## Table of densities of states near the Fermi level for crystals that contain tungsten

We now look at 14 crystals that contain tungsten. Their densities of states near the Fermi level, as given below, come from LDA calculations carried out in FLEUR MaX-R8.1. We take the crystal structures as relaxed earlier with rev-vdW-DF2. The mean atomic mass is simply worked out from the formula, so it is not a result of the calculations.

| crystal | structure | DOS within 0.2 eV of the Fermi level (states/eV per atom) | mean atomic mass (u) |
|---|---|---|---|
| ZrWS4 | P2/m | 0.531 | 67.22 |
| NbWS4 | Cm | 0.460 | 67.50 |
| VWSe2S2 | P3m1 | 0.498 | 76.14 |
| TaWS4 | P-6m2 | 0.394 | 82.17 |
| NbWSe2S2 | P3m1 | 0.473 | 83.13 |
| WMoP2Br2 | P-6m2 | 0.960 | 83.59 |
| HfWSe2S2 | P3m1 | 0.164 | 97.40 |
| NbWSe4 | Cm | 0.519 | 98.77 |
| ReWTeS3 | P3m1 | 0.361 | 98.97 |
| WSnSe4 | P-6m2 | 0.331 | 103.07 |
| WTeO | P-6m2 | 0.280 | 109.15 |
| WBiF | P-6m2 | 1.246 | 137.27 |
| WSbI | P-6m2 | 0.925 | 144.17 |
| WMoBi2I2 | P-6m2 | 1.019 | 158.59 |

The density of states near the Fermi level ranges from 0.164 states/eV per atom for HfWSe2S2 up to 1.246 states/eV per atom for WBiF. Knowing the density of states near the Fermi level of a crystal here tells us little about its mean atomic mass. If we separate out the 7 crystals that contain sulfur, their density of states near the Fermi level averages 0.412 states/eV per atom. For the rest, the average is 0.754 states/eV per atom.